## Crystals of three elements: volume per atom and density

The table lists volume per atom and density for 15 crystals of three elements. All values were calculated with PBE in the unnamed plane-wave code.

| crystal | structure | volume per atom (Å³) | density (g/cm³) |
|---|---|---|---|
| BaAuSn | P4/mmm | 34.67 | 7.232 |
| Zr3SnSe | Pm-3m | 30.02 | 5.214 |
| ScSiS4 | P6/mmm | 29.97 | 1.859 |
| NbIn4P3 | P6/mmm | 27.04 | 4.952 |
| YGaS | P4_2/mmc | 22.76 | 4.637 |
| Mg3Al3Pd2 | Pm-3m | 20.45 | 3.722 |
| Mg4CdS3 | Pm-3m | 20.06 | 3.164 |
| Mg8Si4H | Cmmm | 19.76 | 1.990 |
| Mg3Sn2N2 | P6/mmm | 17.63 | 4.552 |
| InB2As3 | P4/mmm | 17.10 | 5.846 |
| ZrPd3Ge2 | P4/mmm | 16.71 | 9.203 |
| ScSb2N3 | P4/mmm | 16.55 | 5.526 |
| Be4B2Se | P6/mmm | 15.14 | 2.141 |
| MgSi4N2 | Immm | 15.09 | 2.588 |
| Al2PO | P-6m2 | 13.76 | 3.045 |

Here the volume per atom varies without a clear connection to the density. Mean atomic mass in u, divided by volume per atom in Å³, then multiplied by 1.6605, gives the density in g/cm³.

Mean volume per atom: 27.44 Å³ for the 3 crystals that contain tin, 19.53 Å³ for the others. The volume per atom ranges from 13.76 Å³ for Al2PO to 34.67 Å³ for BaAuSn.